### Point defects in crystals that contain copper compared by density of states near the Fermi level and outward shift of the neighbours

This entry covers 12 point defects in crystals that contain copper. Their density of states near the Fermi level and outward shift of the neighbours were calculated with r2SCAN+rVV10, using the unnamed plane-wave code.

\begin{tabular}{lrrrr}
\hline
crystal & crystal structure & defect & DOS within 0.4 eV of the Fermi level (states/eV per atom) & mean outward shift of neighbours (Å) \\
\hline
CuBi & NiAs type & Bi-on-Cu antisite, cell of 32 atoms & 0.420 & 0.2 \\
SrCaCu2P2 & P-3m1 & Cu vacancy, cell of 23 atoms & 0.163 & 0.0 \\
Cu6RhIr & P-6m2 & Ir-on-Cu antisite (site 1 of 2), cell of 24 atoms & 0.814 & 0.0 \\
CoCuSi4 & R-3m & Cu-on-Si antisite (10-fold site), cell of 24 atoms & 0.281 & 0.0 \\
Ni2Cu7 & P-31m & Ni vacancy, cell of 26 atoms & 0.510 & 0.0 \\
NbCuPd6 & P4/mmm & Cu-on-Pd antisite (next to 4 Cu and 8 Pd), cell of 32 atoms & 0.646 & 0.0 \\
Al5NiCu & R3m & Ni-on-Cu antisite, cell of 28 atoms & 0.374 & 0.0 \\
SrCu4As2 & R-3m & Sr vacancy, cell of 27 atoms & 0.223 & 0.0 \\
CaCuP & P6\_3/mmc & Ca vacancy, cell of 23 atoms & 0.201 & 0.0 \\
AlCu & P4/mmm & Cu vacancy, cell of 31 atoms & 0.265 & 0.0 \\
CuAu5Sn6 & P-3m1 & Sn vacancy (site 1 of 3), cell of 35 atoms & 0.340 & 0.0 \\
Ni4CuAuSn2 & R-3m & Ni-on-Sn antisite, cell of 32 atoms & 0.641 & -0.1 \\
\hline
\end{tabular}

Of all entries, the Ir-on-Cu antisite in Cu6RhIr shows the highest density of states near the Fermi level (0.814 states/eV per atom). The lowest density of states near the Fermi level belongs to the Cu vacancy in SrCaCu2P2 (0.163 states/eV per atom). These data show no clear trend of outward shift of the neighbours with density of states near the Fermi level.